# Ionisation energy, band gap and electron affinity across films that contain tin

The table below lists 7 films that contain tin with their ionisation energy, band gap and electron affinity, all calculated with PBE+rVV10L in VASP. The crystal structures used here had been relaxed beforehand with PBE.

```
crystal             crystal structure    film  ionisation energy (eV)  band gap (eV)  electron affinity (eV)
Ge2Sn3C(11-20)                   P3m1   4.1 Å                    4.50            0.4                   4.078
SnGeSiC(11-20)                   P3m1   7.5 Å                    4.59            0.1                   4.440
SnPb4Te2Se3(11-20)                R3m   8.9 Å                    4.74            0.9                   3.813
SnS(010)                         Pnma   6.0 Å                    5.18            0.9                   4.319
HfSnO4(001)                      P2/c   5.3 Å                    5.95            2.0                   3.969
TiSnS4(110)                      Imma  10.2 Å                    6.29            0.9                   5.432
SnO2(100)                        Pbcn   4.8 Å                    7.86            1.3                   6.599
```

There is a general tendency for the band gap to be larger in crystals whose ionisation energy is higher. An exception appears with SnGeSiC(11-20) and Ge2Sn3C(11-20). The band gap of SnGeSiC(11-20) is smaller (0.1 eV, against 0.4 eV for Ge2Sn3C(11-20)), even though SnGeSiC(11-20) has the higher ionisation energy (4.59 eV, against 4.50 eV). The band gap ranges from 0.1 eV for SnGeSiC(11-20) up to 2.0 eV for HfSnO4(001).